Below are 9 crystals that contain nitrogen. For each, the table gives elastic constant C33 and minimum optical phonon frequency as calculated with PBEsol in VASP 6.6.1.

```
crystal,structure,C33 (GPa),min. optical phonon at Γ (cm⁻¹)
Zr2Mo3N5,P-6m2,687.97,85
TiNb2CN2,I4/mmm,498.09,138
ScAlInN3,P3m1,439.05,132
Zr2CN4,P-3m1,319.67,148
Zn3BN3,P4/mmm,277.74,82
MgPbN2,R-3m,273.46,162
Hf2TeN2,P-3m1,243.43,96
Al3InAs2N2,P-4m2,142.71,46
CaSiN2,I-42d,133.43,158
```

In this table, minimum optical phonon frequency and elastic constant C33 show no clear relation. The minimum optical phonon frequency of MgPbN2 is 162 cm⁻¹, the highest here. The minimum optical phonon frequency of Al3InAs2N2 is 46 cm⁻¹, the lowest here.